**Table of band gaps for crystals that contain carbon**

For 6 crystals that contain carbon, the table gives band gaps as calculated with non-SCC DFTB+LJ in DFTB+. The structures were relaxed beforehand with r2SCAN+D3(BJ). The mean atomic mass needs no calculation beyond the formula.

```
crystal	structure	mean atomic mass (u)	band gap (eV)
HC	Pbca	6.5	5.457
H25C23NO4	P-1	7.2	2.317
H11C19	P2_1/c	8.0	1.730
H9C14NO	P2_1/c	8.3	1.145
H5C7	P2_1	7.4	3.429
H4C8N	P-1	8.8	2.077
```

Crystals with a larger band gap mostly have a lower mean atomic mass. Against this tendency, H5C7 has a larger band gap than H25C23NO4 (3.429 eV against 2.317 eV) and yet a higher mean atomic mass (7.4 u against 7.2 u). The 3 crystals that contain nitrogen have a mean band gap of 1.846 eV, the others one of 3.539 eV. The band gap ranges from 1.145 eV for H9C14NO to 5.457 eV for HC.